Computed net spin moment per atom and surface energy across films that contain iron

The table lists the net spin moment per atom and surface energy of 7 films that contain iron, calculated with PBE in GPAW.

```
crystal	crystal structure	film	net moment per atom (μB)	surface energy (J/m²)
Fe3Pt(111)	Cu3Au type	8.6 Å	2.2	1.91
GaFe3(111)	Cu3Au type	4.2 Å	1.9	1.82
CrFeTe2(010)	Imm2	5.7 Å	1.7	0.68
Fe3Ge(111)	Cu3Au type	6.3 Å	1.7	1.54
FeTe(10-10)	NiAs type	7.1 Å	1.1	0.58
FeCu3(110)	P4/mmm	7.2 Å	0.7	1.65
TiFe2Mo(110)	P4/mmm	8.3 Å	0.4	2.38
```

Of all entries, TiFe2Mo(110) reaches the highest surface energy (2.38 J/m²) and FeTe(10-10) the lowest (0.58 J/m²). In this table, the surface energy and the net spin moment per atom show no clear relation.